### Crystals that contain lithium and their calculated effective electron mass and band gap

We calculate the effective electron mass and band gap of 7 crystals that contain lithium with rSCAN, using Quantum ESPRESSO 7.5, and collect the values in the table below. Before these calculations, the crystal structures are relaxed with PBEsol. Unlike the other values, the mean atomic mass follows from the formula and requires no calculation.

| crystal | structure | electron mass (mₑ) | mean atomic mass (u) | band gap (eV) |
|---|---|---|---|---|
| KLiTa2O6 | R32 | 0.49 | 50 | 2.7 |
| Cs2LiAgCl4 | P4mm | 0.40 | 65 | 3.2 |
| Li2ClF | P4/mmm | 0.54 | 17 | 7.3 |
| Li3TaNb2O9 | Cm | 0.81 | 35 | 3.1 |
| LiF | rock salt | 0.88 | 13 | 10.2 |
| CaLiP | P-62m | 0.38 | 26 | 1.7 |
| Cs2KLiCl4 | P4mm | 0.55 | 57 | 4.4 |

LiF has the largest effective electron mass in the table, 0.88 mₑ, and CaLiP has the smallest, 0.38 mₑ. Crystals with a larger band gap tend to have a larger effective electron mass as well, though the relation is not strict. Li2ClF and Li3TaNb2O9 go against this tendency: Li2ClF has the larger band gap (7.3 eV against 3.1 eV), yet its effective electron mass is smaller (0.54 mₑ against 0.81 mₑ).